Computed densities of states near the Fermi level of crystals that contain silicon

For 6 crystals that contain silicon we compute the densities of states near the Fermi level with PBEsol+SOC in FLEUR. The table gives the values. The crystal structures stem from an earlier relaxation with PBEsol. We take the mean atomic mass directly from the formula, not from the calculations.

| crystal | structure | mean atomic mass (u) | DOS within 0.2 eV of the Fermi level (states/eV per atom) |
|---|---|---|---|
| Pt2Si | I4/mmm | 139.41 | 0.256 |
| Pt2SiGe | P2_1/m | 122.72 | 0.255 |
| WSi2 | I4/mmm | 80.00 | 0.084 |
| Pd2SiGe | P2_1/m | 78.39 | 0.287 |
| YSi2 | P6/mmm | 48.36 | 0.615 |
| TiVSi2 | P4/mmm | 38.74 | 0.750 |

Sorting by density of states near the Fermi level, we find that the mean atomic mass mostly falls as the density of states near the Fermi level rises. Pt2Si departs from this tendency. Its density of states near the Fermi level is higher than that of WSi2 (0.256 states/eV per atom against 0.084 states/eV per atom), but its mean atomic mass is higher (139.41 u against 80.00 u). TiVSi2 gives the highest density of states near the Fermi level, 0.750 states/eV per atom. At the other end, WSi2 gives 0.084 states/eV per atom.